Here are calculated values for 10 crystals of three elements, covering density of states near the Fermi level, bulk modulus and Young's modulus, obtained with LDA using SIESTA.

```json
[
  {"crystal": "GeTeSe", "structure": "P3m1", "DOS within 0.2 eV of the Fermi level (states/eV per atom)": 0.6, "bulk modulus (GPa)": 48.9, "Young's modulus (GPa)": 26.83},
  {"crystal": "HfTiB2", "structure": "P2_1/m", "DOS within 0.2 eV of the Fermi level (states/eV per atom)": 0.5, "bulk modulus (GPa)": 222.5, "Young's modulus (GPa)": 435.33},
  {"crystal": "TiAlCu2", "structure": "Heusler", "DOS within 0.2 eV of the Fermi level (states/eV per atom)": 0.4, "bulk modulus (GPa)": 160.5, "Young's modulus (GPa)": 179.19},
  {"crystal": "TaMoS4", "structure": "P-6m2", "DOS within 0.2 eV of the Fermi level (states/eV per atom)": 0.4, "bulk modulus (GPa)": 67.8, "Young's modulus (GPa)": 104.45},
  {"crystal": "AlInPt", "structure": "half-Heusler", "DOS within 0.2 eV of the Fermi level (states/eV per atom)": 0.4, "bulk modulus (GPa)": 131.7, "Young's modulus (GPa)": 83.30},
  {"crystal": "WSnSe4", "structure": "P-6m2", "DOS within 0.2 eV of the Fermi level (states/eV per atom)": 0.3, "bulk modulus (GPa)": 49.1, "Young's modulus (GPa)": 56.26},
  {"crystal": "ZrSnSe4", "structure": "P2/m", "DOS within 0.2 eV of the Fermi level (states/eV per atom)": 0.3, "bulk modulus (GPa)": 46.4, "Young's modulus (GPa)": 51.86},
  {"crystal": "Li2AuPd", "structure": "Heusler", "DOS within 0.2 eV of the Fermi level (states/eV per atom)": 0.2, "bulk modulus (GPa)": 99.1, "Young's modulus (GPa)": 98.56},
  {"crystal": "BiSbSe3", "structure": "C2/m", "DOS within 0.2 eV of the Fermi level (states/eV per atom)": 0.1, "bulk modulus (GPa)": 44.2, "Young's modulus (GPa)": 52.07},
  {"crystal": "LiAlGe", "structure": "half-Heusler", "DOS within 0.2 eV of the Fermi level (states/eV per atom)": 0.0, "bulk modulus (GPa)": 64.7, "Young's modulus (GPa)": 131.41}
]
```

- Looking at the Young's modulus, the extremes are HfTiB2 at 435.33 GPa and GeTeSe at 26.83 GPa.
- As a rough rule in this table, the bulk modulus is higher for crystals whose Young's modulus is higher, although not every pair follows it.
- One pair that goes against the trend is LiAlGe and AlInPt. The Young's modulus is 131.41 GPa for LiAlGe and 83.30 GPa for AlInPt, while the bulk modulus is 64.7 GPa and 131.7 GPa, so the bulk modulus of LiAlGe is lower despite its higher Young's modulus.
- For the 4 crystals that contain selenium, the mean Young's modulus is 46.75 GPa. The rest of the table averages 172.04 GPa.